## Calculated electronic permittivity, effective hole mass and formation energy, crystals of space group I4/mmm

We calculate electronic permittivity, effective hole mass and formation energy for 7 crystals of space group I4/mmm with PBEsol, running VASP, and list the results below. Mean atomic mass needs no calculation. The formula fixes it.

```
crystal     electronic relative permittivity  hole mass (mₑ)  mean atomic mass (u)  formation energy (eV/atom)
K2Na3I5                                3.233           1.125                  78.2                       −1.48
Zn2CdBr4F2                             3.756           0.894                  66.8                       −1.26
Sr2HfO4                                4.141           1.456                  59.7                       −3.29
Sr2ZrO4                                4.265           1.458                  47.2                       −3.21
Ca2HfO4                                4.173           1.357                  46.1                       −3.25
Sr2TiO4                                5.052           1.435                  41.0                       −3.18
CaC2                                   4.184           2.448                  21.4                        0.07
```

We see a general tendency for a higher mean atomic mass to go with a lower electronic permittivity. Not every pair follows the pattern. For Sr2ZrO4 and Ca2HfO4, the mean atomic masses are 47.2 u and 46.1 u, so Sr2ZrO4 has the higher mean atomic mass, yet the electronic permittivities are 4.265 and 4.173, and the electronic permittivity of Sr2ZrO4 is the higher one. For the 4 entries that contain oxygen, the mean electronic permittivity comes to 4.408. The other entries give 3.724.